For 18 lithium interstitials, the following table gives the maximum shift of a host atom and defect formation energy. These values come from calculations with PET-MAD-S 1.6, carried out in UPET.

```
crystal	crystal structure	defect	max. shift of a host atom (Å)	defect formation energy (eV)
HfTiO4	P-42_1m	Li interstitial, cell of 25 atoms	0.126	-1.38
LiAgSe	P2_1	Li interstitial, cell of 25 atoms	1.277	-0.73
GaAlSb2	Pm	Li interstitial, cell of 25 atoms	0.099	-0.59
AlGa2As3	P3m1	Li interstitial, cell of 37 atoms	0.101	-0.46
SiGe6Sn3	R3m	Li interstitial, cell of 31 atoms	0.117	-0.33
SrSnO3	cubic perovskite	Li interstitial, cell of 41 atoms	0.363	-0.28
SiGe	P6_3mc	Li interstitial, cell of 33 atoms	0.063	-0.19
Si9Ge	Cm	Li interstitial, cell of 31 atoms	0.076	-0.09
NbPS	Immm	Li interstitial, cell of 31 atoms	0.193	-0.06
Al3PN2	P3m1	Li interstitial, cell of 25 atoms	0.085	0.33
HfO2	Pca2_1	Li interstitial, cell of 25 atoms	0.134	0.57
Nb2AsP	Cc	Li interstitial, cell of 33 atoms	0.157	0.58
Li	R-3m	Li interstitial, cell of 49 atoms	1.192	0.73
NbSi3C4	P3m1	Li interstitial, cell of 33 atoms	0.074	0.78
LiRh	WC type	Li interstitial, cell of 37 atoms	0.434	1.02
Si5C3	P3m1	Li interstitial, cell of 33 atoms	0.307	1.16
Ta2AsP	Imm2	Li interstitial, cell of 37 atoms	0.189	1.17
MoSi2	P6_222	Li interstitial, cell of 28 atoms	0.304	4.46
```

The two ends of the table in maximum shift of a host atom are the Li interstitial in LiAgSe, with 1.277 Å, and the Li interstitial in SiGe, with 0.063 Å, the former having the largest maximum shift of a host atom and the latter the smallest maximum shift of a host atom. Knowing the maximum shift of a host atom of a crystal in this table tells us little about its defect formation energy, since the two are not related in any evident way. A mean maximum shift of a host atom of 0.968 Å is found for the 3 crystals that contain lithium, against 0.159 Å for all the rest. The Li interstitial in Si5C3 and the Li interstitial in MoSi2 have nearly the same maximum shift of a host atom, 0.307 Å and 0.304 Å, yet their defect formation energy differs clearly, at 1.16 eV and 4.46 eV respectively. These are neutral defects, and their energies are stated for the exchange of atoms with the pure elements.